Using VASP at the PBEsol0 level, we computed the minimum direct gaps of 11 crystals that contain selenium. The table collects these results. The crystal structures had been relaxed with PBE+D3(BJ) before these calculations. The mean atomic mass in the table is not a result of the calculations. It follows from the formula alone.

| crystal | structure | minimum direct gap (eV) | mean atomic mass (u) |
|---|---|---|---|
| Mo2TeSe3 | P3m1 | 2.29 | 92.74 |
| WMo3Se8 | Pmm2 | 2.21 | 91.95 |
| In4Te2SeS | P3m1 | 1.31 | 103.19 |
| Sn4Se3S5 | P3m1 | 2.06 | 72.67 |
| Sb4Te3Se3 | Pm | 1.51 | 110.68 |
| HfSeS | P-3m1 | 2.38 | 96.51 |
| WMoTe2Se2 | P-6m2 | 2.00 | 115.49 |
| Al4Te2SeS | P3m1 | 2.73 | 59.27 |
| GaSe | P-6m2 | 2.21 | 74.35 |
| Al2TeSe | R3m | 2.59 | 65.13 |
| BiSbSe3 | P2_1/m | 0.91 | 113.53 |

No crystal in the table exceeds Al4Te2SeS in minimum direct gap (2.73 eV), and none falls below BiSbSe3 (0.91 eV). Compare the mean atomic mass with the minimum direct gap: where the first is higher, the second is usually smaller. The tendency does not hold for HfSeS and Sn4Se3S5. The mean atomic mass of HfSeS is higher, 96.51 u against 72.67 u, but its minimum direct gap, 2.38 eV, is larger than that of Sn4Se3S5, 2.06 eV. With a mean atomic mass of 115.49 u and 113.53 u, WMoTe2Se2 and BiSbSe3 are almost alike in this respect. Their minimum direct gap is not: 2.00 eV against 0.91 eV.